# Computed band gap, mean nearest-neighbour distance and formation energy of selected crystals of space group R3m

For 17 crystals of space group R3m, the band gap, mean nearest-neighbour distance and formation energy were calculated with r2SCAN+D3(BJ), using the unnamed plane-wave code, and are summarised in the table. Mean atomic masses were determined from the formulae and are not outputs of the calculations.

\begin{tabular}{lrrrr}
\hline
crystal & band gap (eV) & mean nearest-neighbour distance (Å) & formation energy (eV/atom) & mean atomic mass (u) \\
\hline
ReTeS & 0.0 & 2.49 & -0.094 & 115 \\
BeHg4Te4Se & 0.0 & 2.66 & -0.180 & 140 \\
CdHg4Te4Se & 0.0 & 2.78 & -0.245 & 150 \\
WTeSe & 1.0 & 2.60 & -0.321 & 130 \\
MgHg4Te4Se & 0.0 & 2.76 & -0.344 & 142 \\
GaBiTeSe2 & 0.0 & 2.78 & -0.357 & 113 \\
InBiTe2S & 0.0 & 2.91 & -0.389 & 122 \\
WSe2 & 1.2 & 2.53 & -0.616 & 114 \\
WSeS & 1.1 & 2.45 & -0.800 & 98 \\
NbTeS & 0.0 & 2.58 & -0.885 & 84 \\
ScGaTeSe2 & 0.0 & 2.68 & -1.009 & 80 \\
NbSeS & 0.0 & 2.51 & -1.131 & 68 \\
NbS2 & 0.0 & 2.47 & -1.280 & 52 \\
AlN & 4.5 & 1.88 & -1.661 & 20 \\
GaInCdO4 & 1.3 & 2.03 & -1.755 & 52 \\
Zn3GaInO6 & 1.6 & 1.97 & -1.810 & 43 \\
InGaZnO4 & 1.8 & 1.98 & -1.908 & 45 \\
\hline
\end{tabular}

For InBiTe2S, a mean nearest-neighbour distance of 2.91 Å is obtained, the largest in the table. The smallest, 1.88 Å, is obtained for AlN. Crystals with a higher mean atomic mass tend to have a larger mean nearest-neighbour distance as well, though not without exceptions. The tendency does not hold for ReTeS compared with ScGaTeSe2. With mean atomic mass values of 115 u and 80 u, their mean nearest-neighbour distances are 2.49 Å and 2.68 Å, so the mean nearest-neighbour distance of ReTeS is smaller.